Mean nearest-neighbour distance, density of states near the Fermi level and density for crystals that contain tellurium

Listed: 11 crystals that contain tellurium, with their mean nearest-neighbour distance, density of states near the Fermi level and density from PBE calculations in GPAW 26.7.0.

```
crystal,structure,mean nearest-neighbour distance (Å),DOS within 0.2 eV of the Fermi level (states/eV per atom),density (g/cm³)
LiBTe2,R3m,2.338,0.3,4.766
Ti2P4Te,P-6m2,2.414,0.5,3.334
Cu3SiTe,Pmmm,2.427,0.5,6.386
IrTeSe,Pmn2_1,2.578,0.8,9.956
Ti4TeSe3,P-6m2,2.634,0.7,6.331
CuSbTe2,R3m,2.705,0.4,5.636
Y2PTe2Se,P-3m1,2.872,1.2,5.836
MgZn2Cd2Te5,C2/m,2.893,0.4,6.410
YTe,zinc blende,2.967,0.7,4.469
Ba2Zr2Te3Se3,P-6m2,2.972,0.3,5.540
InTe2,P-3m1,3.023,0.6,6.649
```

The largest mean nearest-neighbour distance belongs to InTe2, at 3.023 Å. The smallest belongs to LiBTe2, at 2.338 Å. No clear link between density and mean nearest-neighbour distance is visible here.